**Calculated density, volume per atom and minimum direct gap for crystals of three elements**

The values in the table were obtained from RPBE+D3 calculations in GPAW 26.7.0 and cover the density, volume per atom and minimum direct gap of 7 crystals of three elements.

\begin{tabular}{lrrr}
\hline
crystal & density (g/cm³) & volume per atom (Å³) & minimum direct gap (eV) \\
\hline
Mg2SeS (P-4m2) & 2.74 & 24.17 & 3.058 \\
Mg2PI (P3m1) & 3.41 & 25.17 & 2.256 \\
SiSnC2 (R3m) & 5.32 & 13.32 & 2.119 \\
AlGa2P3 (Imm2) & 3.43 & 20.92 & 2.110 \\
CaZn2P2 (P-3m1) & 4.01 & 19.26 & 1.144 \\
LiBiO3 (R-3c) & 7.07 & 12.40 & 0.751 \\
Ga4As3P (P-43m) & 4.83 & 22.96 & 0.661 \\
\hline
\end{tabular}

Mg2SeS gave the largest minimum direct gap of all the crystals listed (3.058 eV), and Ga4As3P gave the smallest minimum direct gap (0.661 eV). Crystals with a larger minimum direct gap mostly had a lower density.

Against this tendency, SiSnC2 had a larger minimum direct gap than CaZn2P2 (2.119 eV against 1.144 eV) but a density that was higher (5.32 g/cm³ against 4.01 g/cm³). A nearly equal minimum direct gap did not mean a similar density: SiSnC2 (2.119 eV) and AlGa2P3 (2.110 eV) gave a density of 5.32 g/cm³ and 3.43 g/cm³, respectively.